All values in the table were calculated with PBEsol using CP2K. They cover the band gap and electron affinity of 13 films that contain tellurium. The structures used here come from an earlier relaxation with r2SCAN.

| crystal | crystal structure | film | band gap (eV) | electron affinity (eV) |
|---|---|---|---|---|
| ZnCd2Hg3Te3S3(010) | Cm | 19.5 Å | 0.147 | 5.0 |
| HfTe2(001) | Fd-3m | 5.6 Å | 0.462 | 4.6 |
| Pb6Te5Se(10-10) | P-3m1 | 7.8 Å | 0.575 | 4.2 |
| SnPbTeSe(11-20) | R3m | 6.6 Å | 0.481 | 4.1 |
| Ge2Sb2Te5(010) | Cm | 6.0 Å | 0.782 | 3.9 |
| BaMo3Te3(0001) | P6_3/m | 4.6 Å | 0.850 | 3.8 |
| Zn3TeSeS(100) | Imm2 | 8.1 Å | 1.444 | 3.8 |
| MgCdTe2(11-20) | R3m | 11.4 Å | 1.754 | 3.7 |
| CdTe(10-10) | wurtzite | 4.0 Å | 1.801 | 3.6 |
| CdPb4Te5(110) | I4/m | 7.1 Å | 0.887 | 3.4 |
| Bi2TeO2(101) | I4/mmm | 11.4 Å | 0.555 | 3.4 |
| MgZnTe2(11-20) | P3m1 | 6.6 Å | 2.286 | 3.3 |
| BaTeO3(001) | P2_1/m | 13.5 Å | 2.570 | 2.5 |

The electron affinity ranges from 2.5 eV for BaTeO3(001) to 5.0 eV for ZnCd2Hg3Te3S3(010). A larger band gap mostly goes with a smaller electron affinity. Zn3TeSeS(100) has a larger band gap than Bi2TeO2(101), 1.444 eV against 0.555 eV, but a larger electron affinity, 3.8 eV against 3.4 eV. This runs against the trend.